### Bulk modulus and lattice parameter a of crystals of space group P3m1

Each of the 15 crystals of space group P3m1 in the table was calculated with PBE using VASP, and the columns give their bulk modulus and lattice parameter a.

| crystal | bulk modulus (GPa) | a (Å) |
|---|---|---|
| Cd2HgTe2Se | 37 | 4.60 |
| CdHgTeSe | 38 | 4.55 |
| AlIn2Sb3 | 40 | 4.60 |
| MgCd3Se4 | 45 | 4.36 |
| SiSn2 | 47 | 4.40 |
| Ca3Se2S | 50 | 4.10 |
| Zn3HgSe4 | 52 | 4.13 |
| ZnHg2SeS2 | 52 | 4.16 |
| Mg3HgS4 | 54 | 4.10 |
| MgZn2CdS4 | 61 | 3.97 |
| Ga3AsP2 | 70 | 3.95 |
| Al3AsPN | 89 | 3.69 |
| LaYO3 | 121 | 3.81 |
| CdSiN2 | 136 | 3.16 |
| Si4SnC5 | 188 | 3.19 |

Crystals with a higher bulk modulus tend to have a smaller lattice parameter a, although the trend is not without exceptions. The trend does not hold for Zn3HgSe4 and Ca3Se2S. With 52 GPa, Zn3HgSe4 has the higher bulk modulus (against 50 GPa for Ca3Se2S), but its lattice parameter a is larger: 4.13 Å against 4.10 Å. Averaged over the 3 crystals that contain silicon, the bulk modulus is 124 GPa. For the remaining crystals the mean is 59 GPa.